**Crystals that contain strontium compared by densities of states near the Fermi level**

For this comparison I took 14 crystals that contain strontium and calculated their densities of states near the Fermi level with r2SCAN, using the unnamed plane-wave code. All structures were first relaxed with PBE, and the calculations start from those. Unlike the other values, the mean atomic mass comes straight from the chemical formula.

| crystal | structure | mean atomic mass (u) | DOS within 0.2 eV of the Fermi level (states/eV per atom) |
|---|---|---|---|
| SrZrTi2O6 | R32 | 37.06 | 0.33 |
| SrNb3O6 | R3m | 46.23 | 0.41 |
| Sr2TiNbO6 | P4/mmm | 41.20 | 0.20 |
| SrCa5 | C2/m | 48.00 | 1.16 |
| Sr2RuSnO6 | P4/mmm | 49.10 | 0.20 |
| SrAl2GaSi | P-3m1 | 47.88 | 0.29 |
| SrNb2PbO6 | I-42m | 57.66 | 0.33 |
| SrNb3C6 | R3m | 43.84 | 0.38 |
| SrVZnO4 | I4mm | 38.28 | 0.49 |
| SrTaNb2C6 | Cm | 52.64 | 0.37 |
| SrNb3S6 | R3m | 55.87 | 0.70 |
| Sr2TiRuO6 | P4/mmm | 42.02 | 0.13 |
| Sr2CuI2Cl4 | I4/mmm | 70.49 | 0.33 |
| SrAg2Hg | Cmcm | 125.99 | 0.39 |

SrCa5 has the highest density of states near the Fermi level here (1.16 states/eV per atom), while Sr2TiRuO6 sits at the other end with 0.13 states/eV per atom. I looked for a link between the density of states near the Fermi level and the mean atomic mass in these crystals and did not find a clear one. Splitting the table in two, I get a mean density of states near the Fermi level of 0.22 states/eV per atom for the 3 crystals that contain titanium and of 0.46 states/eV per atom for the rest.